Here we look at 10 crystals of space group P6/mmm that contain boron. Their maximum atomic spin moment and formation energy were calculated in VASP with PBE, and the table below shows the results.

| crystal | max. spin moment of an atom (μB) | formation energy (eV/atom) |
|---|---|---|
| LuFe4B | 2.5 | -0.265 |
| Y3Fe4Co9B2 | 2.6 | -0.264 |
| Ta7Cr3B8 | 0.0 | -0.721 |
| Y2Co7B3 | 1.6 | -0.401 |
| LaNi4B | 0.0 | -0.418 |
| Y2Fe3Co5B2 | 2.0 | -0.274 |
| SrFe3NiB | 2.2 | 0.060 |
| LuNi4B | 0.0 | -0.517 |
| Y3Co9Ni4B2 | 1.5 | -0.285 |
| CrAl4B10 | 1.7 | -0.085 |

On the whole, the maximum atomic spin moment rises along with the formation energy: where the formation energy is higher, the maximum atomic spin moment is usually larger too. You can see an exception in SrFe3NiB and Y3Fe4Co9B2: SrFe3NiB has the higher formation energy of the two, 0.060 eV/atom compared with -0.264 eV/atom, and still its maximum atomic spin moment (2.2 μB) is smaller than that of Y3Fe4Co9B2 (2.6 μB). Averaged over the 4 crystals that contain iron, the maximum atomic spin moment comes to 2.3 μB, compared with 0.8 μB for the rest of the table. Keep in mind that these calculations say nothing about whether every crystal here can be made, and some are known only on paper.